Using r2SCAN as implemented in the unnamed code, the band gap and lattice parameter a of 7 crystals of space group P3m1 that contain phosphorus were calculated. The results are shown below. The mean atomic mass is not a result of the calculations but follows directly from the formula.

| crystal | mean atomic mass (u) | band gap (eV) | a (Å) |
|---|---|---|---|
| In4PN3 | 66.5 | 0.000 | 3.677 |
| GaAlP2 | 39.7 | 1.890 | 3.854 |
| B4PN3 | 14.5 | 0.000 | 2.707 |
| GaIn3P4 | 67.3 | 0.875 | 4.087 |
| GaIn5P6 | 69.1 | 0.837 | 4.114 |
| AlInAsP | 61.9 | 1.340 | 4.073 |
| Al4PN3 | 22.6 | 0.000 | 3.271 |

Of all entries, B4PN3 has the smallest lattice parameter a at 2.707 Å, and GaIn5P6 the largest at 4.114 Å. Crystals with a larger lattice parameter a mostly also have a higher mean atomic mass. GaAlP2 goes against this trend. Its lattice parameter a is larger than that of In4PN3, 3.854 Å against 3.677 Å. Yet its mean atomic mass is lower, 39.7 u against 66.5 u. Among the 3 crystals that contain nitrogen, the lattice parameter a averages 3.218 Å, while the others average 4.032 Å.